The density, formation energy and net spin moment per atom of 7 crystals of space group Cm follow. They were calculated with VASP, using PBEsol.

```json
[
  {"crystal": "ZnCoS2", "density (g/cm³)": 4.471, "formation energy (eV/atom)": -0.4589, "net moment per atom (μB)": 0.0},
  {"crystal": "MnCdSeS", "density (g/cm³)": 4.788, "formation energy (eV/atom)": -0.4724, "net moment per atom (μB)": 0.0},
  {"crystal": "CoNi2Cu3", "density (g/cm³)": 9.291, "formation energy (eV/atom)": 0.1580, "net moment per atom (μB)": 0.4},
  {"crystal": "MnCoPt2B2", "density (g/cm³)": 13.681, "formation energy (eV/atom)": -0.1655, "net moment per atom (μB)": 0.7},
  {"crystal": "MnCoB", "density (g/cm³)": 8.084, "formation energy (eV/atom)": -0.3716, "net moment per atom (μB)": 0.7},
  {"crystal": "Mg3Mn2CdO6", "density (g/cm³)": 4.202, "formation energy (eV/atom)": -1.9283, "net moment per atom (μB)": 0.8},
  {"crystal": "FeCo4Pd", "density (g/cm³)": 9.732, "formation energy (eV/atom)": 0.0659, "net moment per atom (μB)": 1.6}
]
```

There is a positive tendency. Where the formation energy is higher, the density is mostly higher too. An exception: CoNi2Cu3 has a higher formation energy than MnCoPt2B2 (0.1580 eV/atom against -0.1655 eV/atom). Its density is lower all the same (9.291 g/cm³ against 13.681 g/cm³). The highest density belongs to MnCoPt2B2, at 13.681 g/cm³. The lowest density belongs to Mg3Mn2CdO6, at 4.202 g/cm³.

These calculations do not show whether all of these crystals can be made. Some exist only on paper.